**Notes on density and band gap of crystals that contain chlorine**

For 20 crystals that contain chlorine I calculated the density and band gap with r2SCAN, using the unnamed code. The results are in the table.

```json
[
  {"crystal": "Li4Cl3F", "structure": "Pm-3m", "density (g/cm³)": 2.13, "band gap (eV)": 6.6},
  {"crystal": "NaLi3H8Cl4O4", "structure": "C2/m", "density (g/cm³)": 1.81, "band gap (eV)": 6.0},
  {"crystal": "Ca4Cl5F3", "structure": "Pm", "density (g/cm³)": 2.78, "band gap (eV)": 5.5},
  {"crystal": "Ca5Br8Cl2", "structure": "P4/n", "density (g/cm³)": 3.65, "band gap (eV)": 4.9},
  {"crystal": "Cs4TlCl5", "structure": "I4", "density (g/cm³)": 3.69, "band gap (eV)": 4.7},
  {"crystal": "GaCl2", "structure": "Pnna", "density (g/cm³)": 2.80, "band gap (eV)": 4.2},
  {"crystal": "NaLi2Sc3N3Cl3", "structure": "Cm", "density (g/cm³)": 2.96, "band gap (eV)": 3.9},
  {"crystal": "CdHClO", "structure": "P6_3mc", "density (g/cm³)": 4.53, "band gap (eV)": 3.1},
  {"crystal": "CsTlSnCl6", "structure": "F-43m", "density (g/cm³)": 4.13, "band gap (eV)": 3.1},
  {"crystal": "Cs4HfGeCl12", "structure": "R-3m", "density (g/cm³)": 3.55, "band gap (eV)": 3.0},
  {"crystal": "Cs4TiGeCl12", "structure": "R-3m", "density (g/cm³)": 3.24, "band gap (eV)": 2.6},
  {"crystal": "Hg3S2Cl2", "structure": "I2_13", "density (g/cm³)": 6.60, "band gap (eV)": 2.4},
  {"crystal": "In2BrCl", "structure": "Amm2", "density (g/cm³)": 4.60, "band gap (eV)": 1.3},
  {"crystal": "CsTlCl3", "structure": "Fm-3m", "density (g/cm³)": 4.23, "band gap (eV)": 1.2},
  {"crystal": "Cs2Sn2Br3Cl3", "structure": "Pmm2", "density (g/cm³)": 3.74, "band gap (eV)": 1.1},
  {"crystal": "Cs4GeSnI7Cl5", "structure": "P1", "density (g/cm³)": 4.07, "band gap (eV)": 0.8},
  {"crystal": "ZrVN2Cl", "structure": "I-4m2", "density (g/cm³)": 4.41, "band gap (eV)": 0.0},
  {"crystal": "Cs2WBr3Cl3", "structure": "R-3m", "density (g/cm³)": 4.49, "band gap (eV)": 0.0},
  {"crystal": "Sr2CuI2Cl4", "structure": "I4/mmm", "density (g/cm³)": 3.54, "band gap (eV)": 0.0},
  {"crystal": "Ag2Cl", "structure": "CdI2 type", "density (g/cm³)": 7.16, "band gap (eV)": 0.0}
]
```

On the whole, the band gap is smaller where the density is higher. An exception is CdHClO: its density is higher than that of Sr2CuI2Cl4 (4.53 g/cm³ against 3.54 g/cm³), yet its band gap is larger (3.1 eV against 0.0 eV). Ag2Cl has the highest density in the table, 7.16 g/cm³, and NaLi3H8Cl4O4 has the lowest density, 1.81 g/cm³.